### Computed volume per atom and formation energy for a set of crystals that contain palladium

This table gives volume per atom and formation energy for 10 crystals that contain palladium. The values are not measured. They were calculated with SevenNet-l3i5, using SevenNet 0.13.0. Only the mean atomic mass does not come from the calculations. It is computed from the formula.

| crystal | structure | volume per atom (Å³) | formation energy (eV/atom) | mean atomic mass (u) |
|---|---|---|---|---|
| PdGe | Pnma | 16.7 | -0.45 | 89.53 |
| MgPd | CsCl type | 16.2 | -0.73 | 65.36 |
| Pd3Rh | Cu3Au type | 15.1 | 0.08 | 105.54 |
| ZnPd6BBi | P-6 | 15.3 | -0.28 | 102.63 |
| CaZrPd2Sn2 | R3m | 23.7 | -0.77 | 96.93 |
| Pd6SiGe2 | P-62c | 15.2 | -0.58 | 90.21 |
| MnFeCo2Ni2Pd2 | Pmmm | 12.4 | 0.03 | 69.86 |
| Fe7Pd6Pt | P4/mmm | 14.1 | -0.13 | 87.47 |
| SrZrPd4Si4 | P4mm | 17.6 | -0.71 | 71.69 |
| ZrPd6Mo | Pmm2 | 16.0 | -0.40 | 103.21 |

As a rule of thumb for this table, the higher the formation energy, the smaller the volume per atom. Not every pair of crystals follows it. The tendency does not hold for ZrPd6Mo and Pd6SiGe2. For ZrPd6Mo, the formation energy is -0.40 eV/atom and the volume per atom is 16.0 Å³. For Pd6SiGe2, they are -0.58 eV/atom and 15.2 Å³. So ZrPd6Mo has the higher formation energy but the larger volume per atom.